Fermi velocity and density of states near the Fermi level for crystals of space group R-3m that contain carbon

The table lists 14 crystals of space group R-3m that contain carbon. For each, it gives the Fermi velocity and density of states near the Fermi level. The values were calculated with PBE in GPAW. We did not relax the structures here. That had been done earlier with PBEsol.

| crystal | mean Fermi velocity (×10⁵ m/s) | DOS within 0.2 eV of the Fermi level (states/eV per atom) |
|---|---|---|
| V2SiC | 2.87 | 0.960 |
| TiCrC2 | 2.89 | 0.477 |
| TaCrC2 | 3.78 | 0.506 |
| Ti2SiC | 4.09 | 0.462 |
| TiVC2 | 4.18 | 0.407 |
| Nb2SiC | 4.85 | 0.673 |
| Ti2CO | 4.85 | 0.416 |
| TiSnC2 | 5.03 | 0.207 |
| Zr2SiC | 5.77 | 0.341 |
| TaMoC2 | 5.79 | 0.442 |
| TiNbC2 | 6.15 | 0.316 |
| TaSiC2 | 6.69 | 0.257 |
| ZrTaC2 | 7.30 | 0.282 |
| TaNbC2 | 7.53 | 0.334 |

Of all the crystals, V2SiC reached the highest density of states near the Fermi level: 0.960 states/eV per atom. TiSnC2 had the lowest density of states near the Fermi level: 0.207 states/eV per atom. A higher density of states near the Fermi level generally went with a lower Fermi velocity. This was a tendency, not a strict rule. An exception appeared with TaNbC2. Its density of states near the Fermi level of 0.334 states/eV per atom exceeded the 0.207 states/eV per atom of TiSnC2. Its Fermi velocity of 7.53 ×10⁵ m/s was nonetheless higher than that of TiSnC2, which was 5.03 ×10⁵ m/s.